Maximum zone-centre phonon frequency without LO shift and mean nearest-neighbour distance of crystals that contain molybdenum

The following table brings together 8 crystals that contain molybdenum, with maximum zone-centre phonon frequency without LO shift and mean nearest-neighbour distance for each, as calculated with PET-OMAD-S in the program UPET.

| crystal | max. phonon at Γ, no LO shift (cm⁻¹) | mean nearest-neighbour distance (Å) |
|---|---|---|
| VMoN2 (P-6m2) | 622 | 2.0869 |
| NaMoSO (R3m) | 497 | 2.2633 |
| BaMoS4 (I4_1/a) | 495 | 2.3499 |
| Nb2MoSi4Ge2 (Cm) | 347 | 2.6492 |
| Hf8Mo4CN3 (P-3m1) | 607 | 2.4028 |
| NbMoN2 (P6_3/mmc) | 580 | 2.1615 |
| TaWMo2 (Cmm2) | 243 | 2.7101 |
| WMoSi4 (Cmme) | 421 | 2.5911 |

In most cases, the crystals with the higher maximum zone-centre phonon frequency without LO shift turn out to be the ones with the smaller mean nearest-neighbour distance. Not every crystal follows suit. Although Hf8Mo4CN3 exceeds NaMoSO in maximum zone-centre phonon frequency without LO shift, with 607 cm⁻¹ against 497 cm⁻¹, its mean nearest-neighbour distance of 2.4028 Å is larger than that of NaMoSO, which is 2.2633 Å. VMoN2 has the smallest mean nearest-neighbour distance in the table (2.0869 Å), and TaWMo2 the largest (2.7101 Å).